# Crystals that contain nitrogen: longitudinal speeds of sound

The table lists the longitudinal speeds of sound of 10 crystals that contain nitrogen, as calculated with PET-OMat-S in UPET. Unlike the other columns, the mean atomic mass follows directly from the formula.

```
crystal	longitudinal speed of sound (km/s)	mean atomic mass (u)
ScAl2GaN4 (P4mm)	9.3	28.1
TiMoN2 (P3m1)	8.7	43.0
InN (rock salt)	5.8	64.4
ScAl2InN4 (P-42m)	7.6	33.7
Zr3Ge3N8 (R3)	5.9	43.1
Ba2CaN2 (I4/mmm)	3.9	68.6
TaNbCN (Pmm2)	7.1	75.0
Ca3LiMgB3N6 (R-3m)	8.3	19.1
HfTiN (Pm)	6.1	80.1
AlWN2 (P3m1)	6.3	59.7
```

Mean atomic mass and longitudinal speed of sound tend to run in opposite directions: where the mean atomic mass is higher, the longitudinal speed of sound is mostly lower. TaNbCN and Zr3Ge3N8 go against this. Although the mean atomic mass of TaNbCN (75.0 u) is higher than that of Zr3Ge3N8 (43.1 u), a higher longitudinal speed of sound is obtained for TaNbCN: 7.1 km/s against 5.9 km/s. Likewise, HfTiN is found to have a higher mean atomic mass than InN (80.1 u and 64.4 u, respectively), yet a longitudinal speed of sound that is higher (6.1 km/s and 5.8 km/s). For TiMoN2 and Zr3Ge3N8, almost equal values of mean atomic mass are found, 43.0 u and 43.1 u, while the longitudinal speed of sound differs clearly: 8.7 km/s against 5.9 km/s.